Listed here are 12 crystals that contain boron together with their mean nearest-neighbour distance, formation energy and density. The values come from r2SCAN calculations run in the unnamed plane-wave code.

| crystal | structure | mean nearest-neighbour distance (Å) | formation energy (eV/atom) | density (g/cm³) |
|---|---|---|---|---|
| Al2InB3Sb6 | Cm | 2.41 | 0.2802 | 5.3 |
| BN | zinc blende | 1.56 | −1.3204 | 3.5 |
| InAu2BS4 | I-4 | 2.15 | −0.2899 | 6.8 |
| LuAlB4 | Cmmm | 1.96 | −0.5415 | 6.9 |
| NbV2B3 | P-3m1 | 2.18 | −0.5182 | 5.9 |
| Th2FeReB8 | Amm2 | 2.02 | −0.5487 | 10.0 |
| ScBN2 | P3m1 | 1.74 | −0.8820 | 3.5 |
| Ga2B3As5 | R3m | 2.15 | −0.0310 | 5.3 |
| Al3B3AsN5 | Amm2 | 1.63 | −0.4048 | 3.1 |
| B2PN | Cm | 1.70 | −0.3309 | 3.2 |
| AgBF4 | Cmcm | 1.58 | −2.5070 | 4.0 |
| Ta4BC | P4/mcc | 2.42 | −0.4031 | 15.6 |

The mean nearest-neighbour distance ranges from 1.56 Å for BN to 2.42 Å for Ta4BC. On the whole, the mean nearest-neighbour distance and the density rise together: a larger mean nearest-neighbour distance mostly goes with a higher density.

Compare Al2InB3Sb6 with Th2FeReB8: the mean nearest-neighbour distance is 2.41 Å for Al2InB3Sb6 and 2.02 Å for Th2FeReB8, so Al2InB3Sb6 has the larger mean nearest-neighbour distance. Its density, however, is lower, 5.3 g/cm³ against 10.0 g/cm³. The crystals Al2InB3Sb6 and Ta4BC have nearly the same mean nearest-neighbour distance (2.41 Å and 2.42 Å), but clearly different values of the density: 5.3 g/cm³ and 15.6 g/cm³.